Table of density and mean nearest-neighbour distance: crystals that contain sodium

For 13 crystals that contain sodium I calculated the density and mean nearest-neighbour distance with SevenNet-0+D3(BJ), using SevenNet 0.13.0. The results are in the table. Unlike the other columns, the mean atomic mass follows directly from the formula.

```json
[
  {"crystal": "NaI", "structure": "rock salt", "density (g/cm³)": 3.930, "mean atomic mass (u)": 74.9, "mean nearest-neighbour distance (Å)": 3.16},
  {"crystal": "Rb3KNa4Te4", "structure": "P-43m", "density (g/cm³)": 3.068, "mean atomic mass (u)": 74.8, "mean nearest-neighbour distance (Å)": 3.39},
  {"crystal": "NaBiO2", "structure": "R-3m", "density (g/cm³)": 7.340, "mean atomic mass (u)": 66.0, "mean nearest-neighbour distance (Å)": 2.44},
  {"crystal": "KNaTe", "structure": "half-Heusler", "density (g/cm³)": 2.770, "mean atomic mass (u)": 63.2, "mean nearest-neighbour distance (Å)": 3.33},
  {"crystal": "Na2Sr6BiSbO12", "structure": "R-3", "density (g/cm³)": 5.495, "mean atomic mass (u)": 49.7, "mean nearest-neighbour distance (Å)": 2.22},
  {"crystal": "NaLaSn2O6", "structure": "Fm-3m", "density (g/cm³)": 6.196, "mean atomic mass (u)": 49.5, "mean nearest-neighbour distance (Å)": 2.19},
  {"crystal": "NaLiTa2O6", "structure": "Pmm2", "density (g/cm³)": 6.489, "mean atomic mass (u)": 48.8, "mean nearest-neighbour distance (Å)": 2.01},
  {"crystal": "NaLaZr2O6", "structure": "Imm2", "density (g/cm³)": 5.351, "mean atomic mass (u)": 44.0, "mean nearest-neighbour distance (Å)": 2.16},
  {"crystal": "Na2TaNbO6", "structure": "Pmm2", "density (g/cm³)": 5.467, "mean atomic mass (u)": 41.6, "mean nearest-neighbour distance (Å)": 2.06},
  {"crystal": "NaYSO", "structure": "Pmm2", "density (g/cm³)": 2.950, "mean atomic mass (u)": 40.0, "mean nearest-neighbour distance (Å)": 2.34},
  {"crystal": "NaLiTaNbO6", "structure": "Cm", "density (g/cm³)": 4.285, "mean atomic mass (u)": 40.0, "mean nearest-neighbour distance (Å)": 1.93},
  {"crystal": "BaNa2MgP2O8", "structure": "P-3m1", "density (g/cm³)": 3.827, "mean atomic mass (u)": 28.4, "mean nearest-neighbour distance (Å)": 1.79},
  {"crystal": "Na3LiF4", "structure": "Pm-3m", "density (g/cm³)": 2.744, "mean atomic mass (u)": 19.0, "mean nearest-neighbour distance (Å)": 2.26}
]
```

On the whole, the mean atomic mass is higher where the mean nearest-neighbour distance is larger. An exception is Na3LiF4: its mean nearest-neighbour distance is larger than that of NaLiTa2O6 (2.26 Å against 2.01 Å), yet its mean atomic mass is lower (19.0 u against 48.8 u). I see the same break in the pattern for NaYSO compared with NaLaSn2O6. NaYSO has a larger mean nearest-neighbour distance, 2.34 Å to 2.19 Å, while its mean atomic mass (40.0 u) is lower than that of NaLaSn2O6 (49.5 u). Similar mean nearest-neighbour distance does not mean similar mean atomic mass here: Na2Sr6BiSbO12 (2.22 Å, 49.7 u) and Na3LiF4 (2.26 Å, 19.0 u).